## Minimum optical phonon frequency, lattice parameter a and formation energy in a set of crystals of space group P3m1 that contain carbon

All values in the table are calculated results: the minimum optical phonon frequency, lattice parameter a and formation energy of 13 crystals of space group P3m1 that contain carbon, obtained with PBEsol in VASP.

| crystal | min. optical phonon at Γ (cm⁻¹) | a (Å) | formation energy (eV/atom) |
|---|---|---|---|
| SiC3 | 318 | 2.8167 | 0.43 |
| Si4GeC5 | 134 | 3.1084 | -0.14 |
| HfSi5C6 | 16 | 3.1406 | -0.16 |
| TiHgCO | -44 | 3.4120 | -0.51 |
| TiWC | 186 | 2.9833 | -0.52 |
| ZrMoCN | 146 | 3.0236 | -0.55 |
| TiNbC | 190 | 3.0569 | -0.60 |
| ZrTa3Al2C2 | 65 | 3.1120 | -0.61 |
| BaTiCO | 108 | 3.6395 | -1.18 |
| NbVCO | 175 | 2.9005 | -1.22 |
| Ti2NbCN2 | 159 | 3.0375 | -1.45 |
| Zr2Hf2CN3 | 94 | 3.1650 | -1.65 |
| ZrHfCO | 159 | 3.1711 | -1.85 |

When we compare the lattice parameter a with the minimum optical phonon frequency, we see that a larger lattice parameter a usually comes with a lower minimum optical phonon frequency. BaTiCO and HfSi5C6 depart from this pattern. The lattice parameter a is larger for BaTiCO (3.6395 Å) than for HfSi5C6 (3.1406 Å), yet the minimum optical phonon frequency of BaTiCO, at 108 cm⁻¹, is higher than the 16 cm⁻¹ found for HfSi5C6. The largest lattice parameter a we found belongs to BaTiCO, at 3.6395 Å. The smallest belongs to SiC3, at 2.8167 Å. We split the table into the 4 crystals that contain oxygen and the others. The mean lattice parameter a is 3.2808 Å for the first group and 3.0493 Å for the second. The phonon table uses negative numbers for imaginary frequencies. Where one of these shows up, the structure is not stable in this form. One limitation is that calculations like this say nothing about whether each crystal can be made. Some are so far only on paper.